Calculated values of effective hole mass and minimum direct gap follow for 19 crystals of space group Cmc2_1. Method: PBEsol. Program: unnamed code.

| crystal | hole mass (mₑ) | minimum direct gap (eV) |
|---|---|---|
| Ga3As2P | 0.147 | 0.8 |
| MgCd2Se2S | 0.381 | 1.4 |
| Mg2CdSeS2 | 0.666 | 2.3 |
| Ga2BP3 | 0.295 | 1.4 |
| Zn2GaNO2 | 0.562 | 1.1 |
| Al3As2P | 0.338 | 1.9 |
| Al3P2N | 0.574 | 2.0 |
| Ge2N2O | 1.552 | 2.9 |
| Ba2CaAs2 | 0.456 | 0.8 |
| Ag2SiTe3 | 0.461 | 0.5 |
| NbBiO4 | 1.457 | 2.8 |
| Sr2ZnAsP | 0.280 | 0.5 |
| Mg2AsN3 | 1.288 | 2.8 |
| Sr2MgSb2 | 0.400 | 1.0 |
| Ge2As2O | 0.382 | 0.8 |
| ZnPbF4 | 2.352 | 4.8 |
| B3P2N | 0.569 | 1.7 |
| MgPb2Se2S | 0.202 | 1.0 |
| MgZn2Se2S | 0.394 | 2.0 |

Crystals with a larger minimum direct gap mostly have a larger effective hole mass as well. Ga2BP3 and Ag2SiTe3 go against this. Ga2BP3 has the larger minimum direct gap (1.4 eV against 0.5 eV), yet its effective hole mass is smaller: 0.295 mₑ against 0.461 mₑ. The effective hole mass ranges from 0.147 mₑ for Ga3As2P to 2.352 mₑ for ZnPbF4. Whether each of these crystals can actually be made is not shown by these calculations. Some are known only on paper.